The shear modulus, lattice parameter a and Debye temperature of 15 crystals of space group P-4m2 that contain arsenic were computed with UPET 0.3.1, using PET-OMat-S, and are shown in the following table.

| crystal | shear modulus (GPa) | a (Å) | elastic Debye temperature (K) |
|---|---|---|---|
| AlBAs2 | 60.31 | 3.69 | 472.07 |
| Ga2In4Sb3As3 | 22.92 | 4.43 | 219.34 |
| In6Sb5As | 18.14 | 4.64 | 186.23 |
| In4SbAsP2 | 24.71 | 4.37 | 237.57 |
| Al3CuAs2S2 | 37.62 | 3.92 | 391.69 |
| Al3CuAs2Te2 | 30.84 | 4.15 | 296.03 |
| In3AgAs2Te2 | 18.20 | 4.47 | 189.94 |
| GaInAs2 | 29.17 | 4.21 | 261.24 |
| Al3CuAs2Se2 | 34.04 | 4.01 | 336.39 |
| CdSnAs2 | 18.44 | 4.35 | 200.06 |
| GaAlAs2 | 39.47 | 4.06 | 348.06 |
| Li2FeCoAs2 | 36.40 | 3.79 | 355.19 |
| Mn2Co2SbAs | 56.59 | 4.01 | 363.69 |
| Al3GaSb2As2 | 32.75 | 4.23 | 307.86 |
| Li2MnCoAs2 | 34.19 | 3.76 | 345.97 |

There is a tendency for the lattice parameter a to be smaller when the Debye temperature is higher. Compare Mn2Co2SbAs with Li2MnCoAs2. The Debye temperature of Mn2Co2SbAs is higher (363.69 K against 345.97 K), while its lattice parameter a is larger (4.01 Å against 3.76 Å), contrary to the tendency. The 5 crystals that contain indium have a mean lattice parameter a of 4.42 Å. For the others, the mean is 4.00 Å.